Table of density of states near the Fermi level and work function: films with (001) faces

Listed below are density of states near the Fermi level and work function of 16 films with (001) faces. All values were calculated with r2SCAN using the unnamed plane-wave code.

```
crystal          crystal structure                     film  DOS within 0.2 eV of the Fermi level (states/eV per atom)  work function (eV)
CuAg2(001)                       –  12 Å, Cu at the surface                                                      0.247                4.27
Ir(001)                        fcc                   15.3 Å                                                      1.007                5.62
GaPt(001)                    P2_13                    7.5 Å                                                      0.291                4.71
Sn4S5(001)                    I4/m                   11.1 Å                                                      0.443                4.71
Ag(001)                        fcc                    6.2 Å                                                      0.345                4.29
WGe(001)                     P2_13                   10.0 Å                                                      0.482                4.42
TiSiGe(001)                   P2/c                    6.0 Å                                                      0.605                4.74
Zr2Ti3Si10(001)                  –  11 Å, Zr at the surface                                                      0.428                3.23
Zr2Ag(001)                  I4/mmm                   11.9 Å                                                      1.299                3.74
NiPdGe(001)                 P4/nmm                   18.6 Å                                                      0.170                4.39
Ti(001)                        fcc                   14.2 Å                                                      1.837                4.03
NiGe(001)                        –  12 Å, Ge at the surface                                                      0.423                4.54
Al2Co(001)                  I4/mmm                    4.1 Å                                                      1.235                3.82
NiSi(001)                     Pnma                   11.3 Å                                                      0.359                4.50
ThSb(001)                rock salt                   12.6 Å                                                      0.752                3.45
Ta2VC3(001)                   Immm                    9.2 Å                                                      0.422                3.74
```

The table shows no clear tendency connecting work function with density of states near the Fermi level.